# Ionisation energy and electron affinity for films with (11-20) faces: calculated values

For 9 films with (11-20) faces, the ionisation energy and electron affinity were calculated with PW91, using Quantum ESPRESSO, and are collected in the following table. Structural relaxation had been carried out beforehand with PBEsol.

| crystal | crystal structure | film | ionisation energy (eV) | electron affinity (eV) |
|---|---|---|---|---|
| BeO(11-20) | wurtzite | 8.1 Å | 7.4 | 1.414 |
| MgZn2S3(11-20) | P3m1 | 7.7 Å | 6.2 | 3.438 |
| InN(11-20) | wurtzite | 3.5 Å | 5.5 | 4.431 |
| Al3Ga5In2N10(11-20) | – | 8 Å, In at the surface | 5.5 | 4.054 |
| Pb2SeS(11-20) | R-3m | 8.5 Å | 4.7 | 3.476 |
| BiP(11-20) | R3m | 12.2 Å | 4.5 | 4.342 |
| Sc2Al3Ga5N10(11-20) | – | 8 Å, Sc at the surface | 4.5 | 2.371 |
| Ti2Pt2SiGe(11-20) | R3m | 8.3 Å | 4.2 | 4.155 |
| CaZn2SbAs(11-20) | P3m1 | 8.5 Å | 4.1 | 3.351 |

- The highest ionisation energy in the table is found for BeO(11-20) (7.4 eV), and the lowest for CaZn2SbAs(11-20) (4.1 eV).
- When the crystals are compared by electron affinity and by ionisation energy, no clear connection between the two is found.
- A clear difference in ionisation energy (6.2 eV against 4.7 eV) is found between MgZn2S3(11-20) and Pb2SeS(11-20), even though their electron affinities (3.438 eV and 3.476 eV) are close.